### Calculated distance to the site's neighbours, density of states near the Fermi level and change in volume per atom of point defects in crystals that contain oxygen

Below, 9 point defects in crystals that contain oxygen are compared by their distance to the site's neighbours, density of states near the Fermi level and change in volume per atom, each calculated with r2SCAN as implemented in the unnamed code.

```
crystal    crystal structure                      defect  mean distance to neighbours (Å)  DOS within 0.4 eV of the Fermi level (states/eV per atom)  change in volume (%)
CdO                rock salt                    12.5% As                           2.5427                                                       0.28                  8.94
Ba2IrO4               I4/mmm  Al-doped, cell of 35 atoms                           1.9716                                                       0.43                 −0.99
CaRuPb2O6                R-3  Bi-doped, cell of 30 atoms                           2.3701                                                       0.19                  0.69
CsOs2O6                Fd-3m  Cl-doped, cell of 36 atoms                           2.4381                                                       0.52                  2.45
SrCuO2                P4/mmm                    8.33% Al                           1.8442                                                       0.16                  0.15
Ti2O               CdI2 type  Mo-doped, cell of 27 atoms                           2.2344                                                       0.42                  0.03
Ti4O5                   I4/m  Nb-doped, cell of 36 atoms                           2.1477                                                       0.43                  1.16
Ba2Nb5O9              P4/mmm  La-doped, cell of 32 atoms                           2.8568                                                       0.23                 −0.72
NaTiO2                   R3m  Pb-doped, cell of 28 atoms                           2.4184                                                       0.33                  8.57
```

The density of states near the Fermi level spans from 0.16 states/eV per atom for SrCuO2 with 8.33% Al up to 0.52 states/eV per atom for Cl-doped CsOs2O6. We find no consistent pattern linking the density of states near the Fermi level to the change in volume per atom in this table.